Films that contain nickel: density of states near the Fermi level and maximum atomic spin moment

Below are 15 films that contain nickel. For each, the density of states near the Fermi level and maximum atomic spin moment are given. The values come from r2SCAN calculations in VASP. The crystal structures were relaxed beforehand with a different method, PBEsol.

```
crystal          crystal structure                     film  DOS within 0.2 eV of the Fermi level (states/eV per atom)  max. spin moment of an atom (μB)
Co4Ni(001)                    Immm                   12.2 Å                                                        0.9                             1.963
MnGaNi2(100)                I4/mmm                    3.7 Å                                                        0.6                             4.119
Co2Ni(0001)              CdI2 type                   18.0 Å                                                        1.0                             1.948
Co2NiPd(110)                  Pmmm                    4.2 Å                                                        0.9                             2.087
CoNiRu(11-20)                 P3m1                    5.1 Å                                                        1.2                             2.036
CoNi4(001)                    C2/m                   10.5 Å                                                        1.2                             1.914
Mn2FeNi(110)                P4/mmm                    8.0 Å                                                        0.7                             3.797
Fe5Ni2(100)                   C2/m                   12.2 Å                                                        0.8                             2.909
NiCu(001)                     C2/m                   11.5 Å                                                        1.0                             0.571
CoNi2Cu2Rh(100)                  –  12 Å, Rh at the surface                                                        0.8                             1.925
NiCu3(11-20)                  R-3m                    7.5 Å                                                        0.5                             0.623
NiPd(11-20)                WC type                    6.6 Å                                                        0.8                             1.001
FeNi2(001)                    P2/m                    6.0 Å                                                        0.9                             3.104
AlNi3(311)              Cu3Au type                    4.2 Å                                                        0.8                             0.606
InNi3(10-10)              P6_3/mmc                   13.7 Å                                                        0.9                             0.611
```

The maximum atomic spin moment ranges from 0.571 μB for NiCu(001) to 4.119 μB for MnGaNi2(100). No consistent relation between the density of states near the Fermi level and the maximum atomic spin moment appears in this set. The mean maximum atomic spin moment is 3.270 μB for the 3 crystals that contain iron, and 1.617 μB for the rest.